Calculated degree of spin polarisation near the Fermi level and net spin moment per atom of crystals of four elements

We calculate the degree of spin polarisation near the Fermi level and net spin moment per atom of 9 crystals of four elements with LDA, using SIESTA 5.4.2, and collect the results in the table below. You start from structures that were already relaxed with PBE+D3(BJ).

```
crystal,structure,degree of spin polarisation (%),net moment per atom (μB)
Sr2CoBr2O2,I4/mmm,89,0.329
Mg2CuHgO4,R3m,82,0.126
ZrVSe3S,P3m1,55,0.169
VSnSe2S2,P-6m2,47,0.110
VMn2SbTe5,P3m1,47,1.275
NaTiWO4,P3m1,27,0.092
ReMo2SeS5,P3m1,10,0.045
Co3Ni2Si3Ge2,Cmmm,10,0.063
VMoTe2S2,P-6m2,6,0.081
```

- As the degree of spin polarisation near the Fermi level rises, the net spin moment per atom tends to rise too.
- Mg2CuHgO4 and VMn2SbTe5 go against the tendency. The degree of spin polarisation near the Fermi level of Mg2CuHgO4 is higher (82 %, compared with 47 %), and still its net spin moment per atom is smaller: 0.126 μB compared with 1.275 μB.
- Of all entries, VMn2SbTe5 shows the largest net spin moment per atom (1.275 μB) and ReMo2SeS5 the smallest (0.045 μB).